In this section we look at 19 point defects in crystals that contain aluminium, whose change in volume per atom and distance to the site's neighbours were calculated with PBEsol in Quantum ESPRESSO and are given in the table below.

| crystal | crystal structure | defect | change in volume (%) | mean distance to neighbours (Å) |
|---|---|---|---|---|
| ScAlInAs3 | P3m1 | 16.7% C | -8.2 | 2.396 |
| MnAlGe | P4/nmm | 12.5% Si | -0.7 | 2.552 |
| AlIr2Si2 | P-3m1 | 25% Cu | -0.5 | 2.531 |
| Al7Cu | C2/m | 3.57% Si, −3.6% biaxial strain in the (001) plane | -0.4 | 2.743 |
| AlIn5As3P3 | P3m1 | Hg-doped, cell of 36 atoms | -0.3 | 2.535 |
| Ti2AlN | P6_3/mmc | O-doped, cell of 32 atoms | -0.2 | 2.087 |
| Ti8Al4CN3 | P-3m1 | 16.7% O | -0.2 | 2.103 |
| TiAlRu2 | Heusler | Mn-doped, cell of 32 atoms | 0.0 | 2.641 |
| Sc4AlN5 | R-3m | 8.33% Zr | 0.4 | 2.211 |
| AlRu2Mo | Heusler | Ta-doped, cell of 32 atoms | 0.4 | 2.631 |
| AlInS3 | P6_3/mmc | 12.5% Sn | 0.5 | 2.719 |
| Al2Ga3P4N | R3m | 25% S | 0.5 | 2.419 |
| Al2Ga4P3N3 | P3m1 | Cd-doped, cell of 36 atoms | 0.5 | 2.202 |
| Ti3Al2Cu2 | I4mm | 10% Pt | 0.8 | 2.717 |
| Al2PN | P3m1 | Sn-doped, +1% biaxial strain in the (0001) plane, cell of 36 atoms | 1.3 | 2.147 |
| AlCu | R-3m | Cd-doped, cell of 32 atoms | 1.3 | 2.727 |
| ScAlIn2N4 | Pm | 25% O | 1.7 | 2.147 |
| Al2GaP2N | P3m1 | Hg-doped, cell of 24 atoms | 1.8 | 2.440 |
| AlGa2SbP2 | P3m1 | Sn-doped, cell of 24 atoms | 2.5 | 2.551 |

Within this set of crystals, the change in volume per atom and the distance to the site's neighbours vary without any clear connection between them. For the 3 crystals that contain scandium, the mean change in volume per atom is -2.0 %, and for all the others it is 0.5 %. The change in volume per atom is largest for Sn-doped AlGa2SbP2, where it reaches 2.5 %, and smallest for ScAlInAs3 with 16.7% C, where it comes to -8.2 %.